Crystals of three elements and their elastic constant C44, elastic constant C12 and elastic constant C13

This section reports the elastic constant C44, elastic constant C12 and elastic constant C13 of 13 crystals of three elements. The values were computed at the PET-OMat-S+D3(BJ) level using UPET 0.3.1.

| crystal | structure | C44 (GPa) | C12 (GPa) | C13 (GPa) |
|---|---|---|---|---|
| Cd2SeS | I-42d | 22.8 | 48.4 | 48.36 |
| Sb2Te2S | R3m | 20.7 | -1.2 | 14.71 |
| Al2TeSe | P3m1 | 4.5 | 24.6 | 10.11 |
| Al2SeS | P6_3mc | 8.8 | 28.6 | 9.06 |
| Hf3Si3N8 | P-6 | 37.9 | 138.9 | 81.08 |
| Ga2InSb3 | P6_3mc | 19.9 | 34.0 | 22.03 |
| In6As5N | P31m | 21.0 | 46.6 | 34.29 |
| Al5As2P3 | R3m | 38.3 | 53.2 | 43.27 |
| In2TeSe | P3m1 | 11.5 | 21.3 | 15.34 |
| Ga4Te3Se | P3m1 | 9.2 | 20.9 | 11.70 |
| Cd2TeS | P-4m2 | 16.7 | 30.5 | 41.28 |
| BiSbI6 | R3 | 5.8 | 6.2 | 5.38 |
| BiSb3S6 | R3m | 20.2 | 27.3 | 22.45 |

The elastic constant C44 ranges from 4.5 GPa for Al2TeSe to 38.3 GPa for Al5As2P3. In general, the elastic constant C44 rises with the elastic constant C13, though not in every case. The tendency does not hold for Cd2TeS and Sb2Te2S: Cd2TeS has the higher elastic constant C13, 41.28 GPa against 14.71 GPa, but a lower elastic constant C44, 16.7 GPa against 20.7 GPa. Among the 5 entries that contain selenium, the mean elastic constant C44 is 11.4 GPa. Among the other entries, it is 22.6 GPa.